For this report, the electron–phonon coupling constant and c-axis product of resistivity and mean free path of 16 crystals that contain carbon were calculated with PBEsol using the unnamed code, and the results are collected in the following table.

```json
[
  {"crystal": "Ti3C2 (R-3m)", "electron–phonon coupling λ": 0.18, "c-axis product of resistivity and mean free path (×10⁻¹⁶ Ω m²)": 26.60},
  {"crystal": "AlWMoC (P3m1)", "electron–phonon coupling λ": 0.57, "c-axis product of resistivity and mean free path (×10⁻¹⁶ Ω m²)": 23.82},
  {"crystal": "HfTi2C3 (P-3m1)", "electron–phonon coupling λ": 0.21, "c-axis product of resistivity and mean free path (×10⁻¹⁶ Ω m²)": 21.70},
  {"crystal": "TiWC (I-4m2)", "electron–phonon coupling λ": 0.39, "c-axis product of resistivity and mean free path (×10⁻¹⁶ Ω m²)": 16.54},
  {"crystal": "HfTi2C2N (P-3m1)", "electron–phonon coupling λ": 0.36, "c-axis product of resistivity and mean free path (×10⁻¹⁶ Ω m²)": 14.82},
  {"crystal": "Hf2TaC2N (P3m1)", "electron–phonon coupling λ": 0.73, "c-axis product of resistivity and mean free path (×10⁻¹⁶ Ω m²)": 14.25},
  {"crystal": "Ta3WC2 (P3m1)", "electron–phonon coupling λ": 0.31, "c-axis product of resistivity and mean free path (×10⁻¹⁶ Ω m²)": 13.57},
  {"crystal": "Hf2TaC3 (P-3m1)", "electron–phonon coupling λ": 0.45, "c-axis product of resistivity and mean free path (×10⁻¹⁶ Ω m²)": 13.27},
  {"crystal": "TiTaC2 (R3m)", "electron–phonon coupling λ": 0.42, "c-axis product of resistivity and mean free path (×10⁻¹⁶ Ω m²)": 12.97},
  {"crystal": "LaPt2B2C (I4/mmm)", "electron–phonon coupling λ": 0.70, "c-axis product of resistivity and mean free path (×10⁻¹⁶ Ω m²)": 10.72},
  {"crystal": "ZrVC (R3m)", "electron–phonon coupling λ": 0.50, "c-axis product of resistivity and mean free path (×10⁻¹⁶ Ω m²)": 8.85},
  {"crystal": "ZrAlC2 (R-3m)", "electron–phonon coupling λ": 0.63, "c-axis product of resistivity and mean free path (×10⁻¹⁶ Ω m²)": 8.77},
  {"crystal": "TaNbC2 (P-3m1)", "electron–phonon coupling λ": 0.67, "c-axis product of resistivity and mean free path (×10⁻¹⁶ Ω m²)": 8.14},
  {"crystal": "Hf2CN (P-3m1)", "electron–phonon coupling λ": 0.49, "c-axis product of resistivity and mean free path (×10⁻¹⁶ Ω m²)": 8.04},
  {"crystal": "NbWC (P4/nmm)", "electron–phonon coupling λ": 0.89, "c-axis product of resistivity and mean free path (×10⁻¹⁶ Ω m²)": 7.66},
  {"crystal": "NbC (NiAs type)", "electron–phonon coupling λ": 0.95, "c-axis product of resistivity and mean free path (×10⁻¹⁶ Ω m²)": 5.04}
]
```

There is a tendency in the table for a larger electron–phonon coupling constant to go together with a smaller c-axis product of resistivity and mean free path, even if not every crystal fits it. Not all crystals fit this pattern, as the case of Hf2TaC2N and Hf2CN shows: the electron–phonon coupling constant of Hf2TaC2N is larger (0.73 against 0.49), while its c-axis product of resistivity and mean free path is larger (14.25 ×10⁻¹⁶ Ω m² against 8.04 ×10⁻¹⁶ Ω m²).

Likewise, when AlWMoC is compared with Ta3WC2, the electron–phonon coupling constant is larger for AlWMoC (0.57 rather than 0.31), and yet its c-axis product of resistivity and mean free path is larger (23.82 ×10⁻¹⁶ Ω m² rather than 13.57 ×10⁻¹⁶ Ω m²). Taking only the 3 crystals that contain niobium, the mean electron–phonon coupling constant is 0.84, while for the remaining crystals it is 0.46.